Calculations with PBEsol in VASP provide the density of states at the Fermi level and density of the 13 crystals of four elements compiled below. The mean atomic mass requires no calculation, since it is fixed by the chemical formula.

| crystal | structure | mean atomic mass (u) | DOS at the Fermi level (states/eV per atom) | density (g/cm³) |
|---|---|---|---|---|
| Hf3Ti3Al2Ni | Amm2 | 87.97 | 1.1 | 8.38 |
| La2MnCoPb2 | P-4m2 | 134.35 | 1.0 | 8.97 |
| Y2MnCoPb2 | P-4m2 | 117.68 | 0.8 | 8.82 |
| Ta3Ru3SiGe2 | P-6 | 113.27 | 0.7 | 12.63 |
| Ta3Pt3SiGe2 | P-6 | 144.60 | 0.6 | 15.46 |
| ZrNbCN | P4/mmm | 52.54 | 0.4 | 7.63 |
| Cs2HgBiF6 | Fm-3m | 78.94 | 0.3 | 5.99 |
| Ba2HfNbO6 | P4/mmm | 64.21 | 0.2 | 7.63 |
| InTlPN | R3m | 91.05 | 0.2 | 7.24 |
| GaSbAsN | I2_12_12_1 | 70.10 | 0.2 | 5.98 |
| Sr2TiNbSe6 | P-3m1 | 78.98 | 0.2 | 5.45 |
| AlGa2Sb4As | P-4m2 | 91.05 | 0.2 | 5.02 |
| YbEuMg4Bi4 | C2/m | 125.82 | 0.1 | 7.09 |

Across the table, density and density of states at the Fermi level tend to increase together: crystals with a higher density mostly have a higher density of states at the Fermi level. The tendency does not hold for Ta3Pt3SiGe2 relative to Hf3Ti3Al2Ni: with 15.46 g/cm³ against 8.38 g/cm³, Ta3Pt3SiGe2 has the higher density, but its density of states at the Fermi level of 0.6 states/eV per atom is lower than that of Hf3Ti3Al2Ni, 1.1 states/eV per atom. The lowest density of states at the Fermi level in the table is that of YbEuMg4Bi4 (0.1 states/eV per atom), and the highest density of states at the Fermi level is that of Hf3Ti3Al2Ni (1.1 states/eV per atom).